The table lists mean nearest-neighbour distance and median optical transition energy for 7 crystals of 5 elements, calculated with HSE06 in VASP. The mean atomic mass is not a calculated result. It follows from the formula.

```
crystal        structure  mean nearest-neighbour distance (Å)  mean atomic mass (u)  median optical transition energy (eV)
Mg4GaInAg2S8        Amm2                               2.4109                    47                                    7.7
Al3B3SbP2N3         P31m                               1.7938                    28                                    6.7
Al3GaTe2Se2S2         P1                               2.3730                    63                                    6.5
MgCuAgSiSe4          I-4                               2.3916                    67                                    6.4
AlGaTeSeS             Cc                               2.3769                    67                                    6.4
ZnCuAgSiSe4          I-4                               2.3821                    73                                    6.1
CuAgHgSiSe4          I-4                               2.4060                    89                                    5.2
```

The mean atomic mass and the median optical transition energy tend to move in opposite directions: a higher mean atomic mass mostly comes with a lower median optical transition energy. Compare Mg4GaInAg2S8 and Al3B3SbP2N3: the mean atomic mass is higher for Mg4GaInAg2S8 (47 u, against 28 u), but the median optical transition energy is higher (7.7 eV, against 6.7 eV). Mean median optical transition energy: 5.9 eV for the 3 crystals that contain silicon, 6.8 eV for the rest. The median optical transition energy is highest for Mg4GaInAg2S8, at 7.7 eV, and lowest for CuAgHgSiSe4, at 5.2 eV.

These results say nothing about whether every listed crystal can be made, and some have never existed outside of paper.